## Films that contain magnesium: computed surface energy, electron affinity, ionisation energy and minimum direct gap

The table lists 14 films that contain magnesium. For each, the surface energy, electron affinity, ionisation energy and minimum direct gap come from PBEsol calculations run in Quantum ESPRESSO 7.5.

\begin{tabular}{lrrrrrr}
\hline
crystal & crystal structure & film & surface energy (J/m²) & electron affinity (eV) & ionisation energy (eV) & minimum direct gap (eV) \\
\hline
MgHg4Te5(100) & I-4m2 & 4.6 Å & 0.18 & 3.833 & 5.15 & 1.32 \\
MgGeSe3(11-20) & R3c & 13.2 Å & 0.26 & 5.381 & 5.93 & 0.56 \\
MgZnSe2(11-20) & R3m & 12.2 Å & 0.43 & 3.852 & 5.93 & 2.08 \\
MgZnSeS(11-20) & R3m & 10.0 Å & 0.47 & 3.611 & 5.89 & 2.27 \\
Mg2Zn2CdS5(11-20) & R3m & 7.9 Å & 0.49 & 3.642 & 6.11 & 2.48 \\
Mg2Zn2SeS3(11-20) & P3m1 & 5.9 Å & 0.54 & 3.308 & 6.02 & 2.71 \\
Mg5TeS4(100) & I-4m2 & 6.2 Å & 0.57 & 3.202 & 5.01 & 1.81 \\
CaMgC2N4(010) & C2/m & 8.6 Å & 0.60 & 1.620 & 4.68 & 3.16 \\
CaMgO4(001) & P2\_1/c & 7.8 Å & 0.70 & 1.574 & 4.58 & 3.16 \\
Mg3Zn2O5(010) & Immm & 4.2 Å & 0.89 & 2.849 & 5.23 & 2.38 \\
MgZnO2(11-20) & R3m & 9.7 Å & 1.22 & 3.678 & 5.57 & 1.99 \\
MgGeN2(11-20) & R3m & 8.0 Å & 1.26 & 4.262 & 4.99 & 0.73 \\
MgSnO3(11-20) & R-3 & 7.9 Å & 1.60 & 5.396 & 6.81 & 1.42 \\
Mg3ZnO4(11-20) & R-3m & 4.5 Å & 2.23 & 3.651 & 4.34 & 0.71 \\
\hline
\end{tabular}

Crystals with a larger minimum direct gap mostly have a smaller electron affinity, though not without exceptions. Compare MgZnSe2(11-20) with Mg3ZnO4(11-20): minimum direct gap 2.08 eV against 0.71 eV, electron affinity 3.852 eV against 3.651 eV. The minimum direct gap of MgZnSe2(11-20) is larger, and still its electron affinity is larger.